## Crystals of the CdI2 type: computed lattice parameter c and minimum optical phonon frequency

We calculated the lattice parameter c and minimum optical phonon frequency of 14 crystals of the CdI2 type. The method was LDA, and the program was CP2K. The results are in the table.

| crystal | c (Å) | min. optical phonon at Γ (cm⁻¹) |
|---|---|---|
| SnS2 | 5.611 | 202.7 |
| TiSe2 | 5.839 | 144.2 |
| TiS2 | 5.444 | 197.2 |
| ZrS2 | 5.634 | 167.2 |
| ZrTe2 | 6.570 | 103.8 |
| Al2Ni | 5.970 | 178.0 |
| MnI2 | 6.617 | 69.8 |
| SnSe2 | 5.901 | 129.4 |
| TiTe2 | 6.419 | 103.4 |
| VS2 | 5.549 | 267.7 |
| VSe2 | 6.002 | 153.6 |
| CaSi2 | 4.795 | 191.8 |
| SiTe2 | 6.615 | 85.2 |
| NiTe2 | 5.182 | 87.1 |

A higher minimum optical phonon frequency generally went with a smaller lattice parameter c. This was a tendency, not a strict rule. The tendency failed for Al2Ni and NiTe2. Al2Ni had a higher minimum optical phonon frequency (178.0 cm⁻¹ against 87.1 cm⁻¹). But its lattice parameter c of 5.970 Å was larger than the 5.182 Å of NiTe2. The series TiS2 197.2 cm⁻¹, TiSe2 144.2 cm⁻¹, TiTe2 103.4 cm⁻¹ replaced one element by the next in its group. Each step lowered the minimum optical phonon frequency.